For 10 crystals that contain chlorine, minimum direct gaps were computed using PBE0 in VASP 6.6.1, and the results are collected below. Relaxation of the structures was done separately, with PBEsol, before the runs listed here. Unlike the other columns, the mean atomic mass needs no calculation, only the formula.

| crystal | mean atomic mass (u) | minimum direct gap (eV) |
|---|---|---|
| CsRbTlBiCl6 (F-43m) | 84.4 | 3.136 |
| CsRbGe2Cl6 (Pm) | 57.6 | 5.430 |
| Cs4TiSnCl12 (P4/mmm) | 62.4 | 4.442 |
| Li5BrCl4 (R-3m) | 25.6 | 7.241 |
| K2SnCl6 (Fm-3m) | 45.5 | 4.463 |
| Cs2AlCuCl6 (P-3m1) | 56.9 | 4.874 |
| KCl (rock salt) | 37.3 | 7.345 |
| Cs2TiCl6 (Fm-3m) | 58.5 | 4.412 |
| CsPbCl3 (I4/mcm) | 89.3 | 3.590 |
| LiCl (rock salt) | 21.2 | 8.715 |

The minimum direct gap ranges from 3.136 eV for CsRbTlBiCl6 to 8.715 eV for LiCl. Sorting by mean atomic mass puts the crystals roughly, but not strictly, in order of falling minimum direct gap. CsRbGe2Cl6 and K2SnCl6 go against this: CsRbGe2Cl6 has the higher mean atomic mass (57.6 u against 45.5 u), yet its minimum direct gap is larger, 5.430 eV against 4.463 eV.